### Crystals that contain zinc: shear modulus and electronic permittivity

We calculated the shear modulus and electronic permittivity of 15 crystals that contain zinc with PBEsol, using VASP. The table collects the results.

\begin{tabular}{lrr}
\hline
crystal & shear modulus (GPa) & electronic relative permittivity \\
\hline
HfZnN2 (I4\_1/amd) & 99.60 & 9.56 \\
CaZn3O4 (R-3m) & 58.17 & 5.00 \\
HfZn2O4 (spinel) & 47.44 & 4.53 \\
MgZnO2 (P-4m2) & 42.25 & 3.80 \\
Zn2BeSe2S (P3m1) & 33.52 & 6.57 \\
MgZnO2 (Cmmm) & 33.04 & 3.61 \\
Zn2SeS (Cm) & 31.54 & 6.72 \\
Zn2SeS (R3m) & 31.43 & 6.72 \\
ZnGa2S4 (I-4) & 30.56 & 6.25 \\
Mg2ZnCdO4 (Amm2) & 27.77 & 3.91 \\
ZnCdC2N4 (P-3m1) & 24.19 & 4.76 \\
MgZn2Te3 (P3m1) & 18.25 & 7.85 \\
Mg2ZnCdSe4 (Pm) & 17.33 & 6.16 \\
ZnS (NiAs type) & 13.80 & 10.85 \\
Cs4ZnCl6 (Im-3m) & 7.82 & 2.44 \\
\hline
\end{tabular}

The electronic permittivity ranges from 2.44 for Cs4ZnCl6 up to 10.85 for ZnS. In this table the electronic permittivity and the shear modulus show no clear relation. Averaged over the 5 crystals that contain oxygen, the electronic permittivity is 4.17. Over the remaining ones it is 6.79.